The minimum direct gaps of crystals that contain arsenic

The following table presents calculated values of the minimum direct gaps for 12 crystals that contain arsenic. The calculations were performed in SIESTA 5.4.2 with PW91. The crystal structures used in these calculations had previously been relaxed with PBE. Unlike the other columns, the mean atomic mass is not calculated but is determined by the formula alone.

```
crystal,mean atomic mass (u),minimum direct gap (eV)
AlAsO4 (P3_121),28,3.646
BaCaYAsO6 (F-43m),44,3.262
TaAsO5 (Pnma),48,2.914
Li2NbAsO6 (R3),28,2.771
AlGa3AsP3 (Amm2),50,1.312
TiTl2As2S6 (P-3),73,1.067
Ga5As2P3 (R3m),59,0.947
AlGa2As3 (Imm2),65,0.748
AlGa2As3 (Cm),65,0.564
Ga4As3P (R3m),67,0.482
AlGa4As5 (Cm),68,0.455
Al3Ga2Sb3As2 (Cm),74,0.415
```

Among these crystals, the minimum direct gap is largest for AlAsO4 (3.646 eV) and smallest for Al3Ga2Sb3As2 (0.415 eV). The minimum direct gap and the mean atomic mass tend to move in opposite directions: crystals with a larger minimum direct gap mostly show a lower mean atomic mass.

TiTl2As2S6 departs from this tendency: its minimum direct gap is larger than that of AlGa2As3 (Cm) (1.067 eV against 0.564 eV), yet its mean atomic mass is higher (73 u against 65 u). The 4 crystals that contain oxygen have a mean minimum direct gap of 3.148 eV, against 0.749 eV for the remaining crystals.